**Table of electron affinity and ionisation energy for films with (0001) faces that contain nitrogen**

This exercise uses calculated data for 10 films with (0001) faces that contain nitrogen. The table gives electron affinity and ionisation energy, obtained with HSE06 in VASP. The crystal structures were relaxed beforehand with PBEsol.

```
crystal,crystal structure,film,electron affinity (eV),ionisation energy (eV)
Ba9Sc2GaN9(0001),–,"8 Å, Sc at the surface",1.75,2.87
Ba9Al2GaN9(0001),–,"8 Å, Al at the surface",1.94,3.35
Ba3GaN3(0001),–,"8 Å, Ga at the surface",1.98,3.36
Ba9GaIn2N9(0001),–,"8 Å, In at the surface",2.09,3.51
Ge15Sb2N18(0001),–,"8 Å, Sb at the surface",4.31,5.65
Sn3N4(0001),P6_3/m,5.2 Å,5.38,6.32
Ge15As2N18(0001),–,"8 Å, As at the surface",4.29,6.34
Ge15P2N18(0001),–,"8 Å, P at the surface",4.39,6.54
Si3N4(0001),P6_3/m,4.4 Å,4.15,6.63
Ge3N4(0001),P6_3/m,4.6 Å,5.37,6.80
```

Look at the column for the ionisation energy. Its largest entry, 6.80 eV, is that of Ge3N4(0001). Its smallest entry, 2.87 eV, is that of Ba9Sc2GaN9(0001). The ionisation energy and the electron affinity go roughly hand in hand here. A higher ionisation energy generally comes with a larger electron affinity. An example against the trend is Si3N4(0001) compared with Sn3N4(0001). With 6.63 eV against 6.32 eV, Si3N4(0001) has the higher ionisation energy. Its electron affinity, however, is smaller: 4.15 eV against 5.38 eV. The mean ionisation energy depends on the group. It is 3.27 eV for the 4 crystals that contain gallium. It is 6.38 eV for those that do not.